I calculated shear modulus, elastic constant C44, elastic constant C12 and transverse speed of sound for 14 crystals of space group R-3m with PET-OMat-S, using UPET 0.3.1. The results are collected in the table below.

| crystal | shear modulus (GPa) | C44 (GPa) | C12 (GPa) | transverse speed of sound (km/s) |
|---|---|---|---|---|
| SrGaAg2 | 16.6 | 10.8 | 44 | 1.6 |
| Ac4CdHgGe2 | 13.7 | 12.2 | 38 | 1.2 |
| Hg2TeS | 13.4 | 15.5 | 42 | 1.2 |
| In2TeN | 19.6 | 18.9 | 76 | 1.6 |
| AlInAu2O4 | 41.8 | 23.0 | 85 | 2.1 |
| ZnSiN2 | 78.0 | 24.1 | 140 | 3.7 |
| LiVSe2 | 16.8 | 28.7 | 56 | 1.9 |
| Co3Pb2 | 26.0 | 28.8 | 66 | 1.5 |
| Sn8Te4SeS3 | 21.3 | 38.4 | 29 | 1.9 |
| V7Fe6 | 69.7 | 58.9 | 136 | 3.1 |
| Zr5Al2C3 | 92.6 | 86.9 | 76 | 4.1 |
| VMoN2 | 88.7 | 142.4 | 193 | 3.4 |
| Ti3Mo2N5 | 112.0 | 156.9 | 194 | 4.0 |
| Zr2Hf2TiN5 | 142.4 | 168.0 | 143 | 3.9 |

Averaged over the 5 crystals that contain nitrogen, the transverse speed of sound is 3.3 km/s, against 2.1 km/s for the remaining ones. Sorting by shear modulus shows a tendency: the crystals with a higher shear modulus mostly have a higher transverse speed of sound. This does not hold for Co3Pb2 and LiVSe2. Although Co3Pb2 has the higher shear modulus (26.0 GPa against 16.8 GPa), its transverse speed of sound of 1.5 km/s is lower than that of LiVSe2, 1.9 km/s.